For 7 crystals that contain molybdenum I calculated the mean nearest-neighbour distance and density with PBEsol, using VASP, and collected the results below. Mean atomic mass comes from the formula alone, not from the calculations.

| crystal | mean nearest-neighbour distance (Å) | density (g/cm³) | mean atomic mass (u) |
|---|---|---|---|
| MoSiGe (Fdd2) | 2.580 | 7.740 | 65.6 |
| AlMoSi (P3_212) | 2.573 | 5.937 | 50.3 |
| NbMoB4 (Pmmm) | 1.972 | 7.248 | 38.7 |
| AlMoO4 (Cmmm) | 1.896 | 5.253 | 31.2 |
| Zr3HfMo2N6 (P-3m1) | 2.230 | 8.941 | 60.7 |
| TaNb2Co8Mo (R3m) | 2.432 | 10.721 | 77.8 |
| MoN (NiAs type) | 2.160 | 9.319 | 55.0 |

Mean atomic mass and density tend to move together here. The crystals with a higher mean atomic mass mostly show a higher density. This does not hold for MoSiGe and MoN, though: the mean atomic mass of MoSiGe is higher (65.6 u compared with 55.0 u), yet its density is lower than that of MoN (7.740 g/cm³ compared with 9.319 g/cm³). The atoms of MoSiGe take up more room than those of MoN (14.1 Å³ against 9.8 Å³ per atom). That alone makes MoSiGe the less dense crystal, even though its atoms are heavier, because density is mean atomic mass over volume per atom. The highest density belongs to TaNb2Co8Mo (10.721 g/cm³), the lowest to AlMoO4 (5.253 g/cm³).